Crystals of space group I4/m that contain calcium, calculated band gap and mean nearest-neighbour distance

The table lists band gap and mean nearest-neighbour distance for 8 crystals of space group I4/m that contain calcium, calculated with PBEsol in Quantum ESPRESSO. Band gaps from PBEsol are usually smaller than measured ones.

| crystal | band gap (eV) | mean nearest-neighbour distance (Å) |
|---|---|---|
| BaCa4 | 0.0 | 3.85 |
| Ca2TiTaO6 | 0.0 | 2.06 |
| SrCa4 | 0.0 | 3.84 |
| Ca2LiRuO6 | 0.0 | 1.99 |
| Ba2CaWO6 | 2.9 | 2.13 |
| Ca2ZrTiO6 | 2.9 | 2.05 |
| Ca2TiRuO6 | 0.0 | 2.03 |
| Ca2TiPbO6 | 1.6 | 2.06 |

Mean nearest-neighbour distance is largest for BaCa4 (3.85 Å) and smallest for Ca2LiRuO6 (1.99 Å). In this set, band gap does not follow mean nearest-neighbour distance in any clear way. Mean nearest-neighbour distance is almost the same for Ca2ZrTiO6 and Ca2TiRuO6, 2.05 Å and 2.03 Å, while band gap differs clearly: 2.9 eV against 0.0 eV.